This entry lists 8 crystals of three elements together with their elastic constant C33, Debye temperature and elastic constant C12, which I obtained from r2SCAN calculations in the unnamed code.

| crystal | C33 (GPa) | elastic Debye temperature (K) | C12 (GPa) |
|---|---|---|---|
| TiAlC2 (P4/mmm) | 377 | 829.04 | 166 |
| CoNiSn2 (P4/mmm) | 180 | 173.72 | 124 |
| HfMoSi (P3m1) | 248 | 272.24 | 100 |
| TiAlAg2 (P4mm) | 138 | 333.65 | 69 |
| ThAl8Cu4 (I4/mmm) | 182 | 427.04 | 68 |
| InAgS2 (R-3m) | 106 | 227.99 | 56 |
| LaGa3Rh (I4mm) | 144 | 255.16 | 53 |
| Pb3Te2S (P-3m1) | 67 | 193.22 | 25 |

The elastic constant C33 ranges from 67 GPa for Pb3Te2S to 377 GPa for TiAlC2. Where the elastic constant C33 is higher, the elastic constant C12 tends to be higher too, with some exceptions. HfMoSi does not fit this: its elastic constant C33 is higher than that of CoNiSn2 (248 GPa against 180 GPa), yet its elastic constant C12 is lower (100 GPa against 124 GPa).